The table lists the formation energy and volume per atom of 10 crystals that contain niobium, calculated with r2SCAN in VASP.

```json
[
  {"crystal": "Nb5Se4", "structure": "I4/m", "formation energy (eV/atom)": -0.80, "volume per atom (Å³)": 18.9},
  {"crystal": "Nb3AsP2", "structure": "Cm", "formation energy (eV/atom)": -0.99, "volume per atom (Å³)": 16.5},
  {"crystal": "Nb4C3N", "structure": "Pm-3m", "formation energy (eV/atom)": -0.71, "volume per atom (Å³)": 11.3},
  {"crystal": "NbSnPb2O6", "structure": "P4/mmm", "formation energy (eV/atom)": -1.88, "volume per atom (Å³)": 13.6},
  {"crystal": "TiTa2NbSi8", "structure": "Pmm2", "formation energy (eV/atom)": -0.35, "volume per atom (Å³)": 14.7},
  {"crystal": "NbPt2Mo5", "structure": "P-4m2", "formation energy (eV/atom)": -0.17, "volume per atom (Å³)": 15.8},
  {"crystal": "Ta5NbV2C8", "structure": "P2/m", "formation energy (eV/atom)": -0.66, "volume per atom (Å³)": 10.7},
  {"crystal": "NbSi2", "structure": "P6_222", "formation energy (eV/atom)": -0.53, "volume per atom (Å³)": 14.5},
  {"crystal": "NbRuSi", "structure": "half-Heusler", "formation energy (eV/atom)": -0.36, "volume per atom (Å³)": 17.2},
  {"crystal": "TiTaNbSi6", "structure": "P2", "formation energy (eV/atom)": -0.51, "volume per atom (Å³)": 14.3}
]
```

No clear relation between the formation energy and the volume per atom was found in this table. The mean volume per atom was 13.2 Å³ among the 3 crystals that contain tantalum and 15.4 Å³ among those that did not.

Whether all of these crystals can actually be made was not addressed by the calculations, and some of them exist only on paper.